The table lists the density of states near the Fermi level, band gap and surface energy of 6 films that contain arsenic, calculated with LDA in CP2K 2026.2.

| crystal | crystal structure | film | DOS within 0.2 eV of the Fermi level (states/eV per atom) | band gap (eV) | surface energy (J/m²) |
|---|---|---|---|---|---|
| ZnNiAs2Te2(100) | Pmn2_1 | 8.7 Å | 0.272 | 0.000 | 0.2 |
| ZnCoAsBr(11-20) | R3m | 5.3 Å | 0.846 | 0.000 | 0.5 |
| YVAs4(100) | Pmn2_1 | 3.5 Å | 0.902 | 0.000 | 1.1 |
| Ni2AsP(11-20) | P-6m2 | 7.0 Å | 0.597 | 0.000 | 1.4 |
| ZrCuSiAs(100) | P4/nmm | 3.6 Å | 0.693 | 0.000 | 1.8 |
| VCrAs2(010) | Pmc2_1 | 18.5 Å | 0.708 | 0.000 | 2.6 |

VCrAs2(010) shows the highest surface energy, 2.6 J/m², while ZnNiAs2Te2(100) shows the lowest surface energy, 0.2 J/m². Sorting by the surface energy does not bring the density of states near the Fermi level into any recognizable order.